# Point defects in crystals that contain platinum: density of states near the Fermi level, substitution energy and distance to the site's neighbours

This table contains 8 point defects in crystals that contain platinum. Their density of states near the Fermi level, substitution energy and distance to the site's neighbours were computed with r2SCAN in the unnamed plane-wave code.

\begin{tabular}{lrrrrr}
\hline
crystal & crystal structure & defect & DOS within 0.4 eV of the Fermi level (states/eV per atom) & substitution energy (eV) & mean distance to neighbours (Å) \\
\hline
Pt3Rh & P4/mmm & Pd-doped, +2.4\% biaxial strain in the (001) plane, cell of 32 atoms & 1.56 & 0.03 & 2.7728 \\
BaPtSi3 & I4mm & Pd-doped, cell of 25 atoms & 0.31 & 0.72 & 2.5227 \\
ThLaPt4Si4 & Cmmm & Ga-doped, cell of 30 atoms & 0.47 & 0.11 & 2.6492 \\
Pt & fcc & Ir-doped, cell of 27 atoms & 1.47 & 0.35 & 2.7702 \\
CuPt & R-3m & Ag-doped, cell of 32 atoms & 0.46 & 0.80 & 2.7029 \\
Al3Pt2 & P-3m1 & Sn-doped, cell of 45 atoms & 0.17 & 1.47 & 2.8857 \\
Ti3PtSi4 & Pm & Mo-doped, cell of 32 atoms & 0.55 & 1.01 & 2.5975 \\
CoPtO2 & R-3m & P-doped, cell of 28 atoms & 0.35 & 3.74 & 2.0613 \\
\hline
\end{tabular}

The density of states near the Fermi level ranges from 0.17 states/eV per atom for Sn-doped Al3Pt2 to 1.56 states/eV per atom for Pd-doped Pt3Rh. Crystals with a higher density of states near the Fermi level tend to have a lower substitution energy. The tendency is not followed by Mo-doped Ti3PtSi4 and Pd-doped BaPtSi3. Although the density of states near the Fermi level of Mo-doped Ti3PtSi4 is higher (0.55 states/eV per atom against 0.31 states/eV per atom), its substitution energy is higher than that of Pd-doped BaPtSi3 (1.01 eV against 0.72 eV). All defects are taken as neutral. Their energies are given for atoms exchanged with the pure elements.